The values in the table are the effective electron mass, band gap and density of 11 crystals of space group Cc that contain sulfur, each calculated with PBEsol in GPAW. The band gaps here came from PBEsol, which usually underestimates them compared with measurement.

| crystal | electron mass (mₑ) | band gap (eV) | density (g/cm³) |
|---|---|---|---|
| AlGaTeS2 | 0.36 | 1.9 | 3.81 |
| In2Ag2GeS6 | 0.18 | 0.7 | 4.75 |
| Zn4Te3S | 0.11 | 0.9 | 5.52 |
| Cd2PbS3 | 0.77 | 1.8 | 5.43 |
| Cd4SiS6 | 0.18 | 1.4 | 4.48 |
| InAuS3 | 0.71 | 1.2 | 5.86 |
| AlGaTeSeS | 0.36 | 1.8 | 4.19 |
| AlCuSeS | 0.16 | 1.3 | 4.24 |
| AlInS3 | 0.27 | 1.6 | 3.33 |
| AlAuSeS | 0.36 | 1.1 | 6.32 |
| AlAgSeS | 0.16 | 1.4 | 4.57 |

No crystal in the table exceeded the density of AlAuSeS, which came to 6.32 g/cm³, and none fell below the 3.33 g/cm³ of AlInS3. Where the band gap was larger, the density was usually lower. A counterexample came from Cd2PbS3 and AlCuSeS: with 1.8 eV the band gap of Cd2PbS3 was larger than the 1.3 eV of AlCuSeS, but its density of 5.43 g/cm³ was higher than 4.24 g/cm³. Among the 6 crystals that contain aluminium, the density averaged 4.41 g/cm³, against 5.21 g/cm³ among the rest.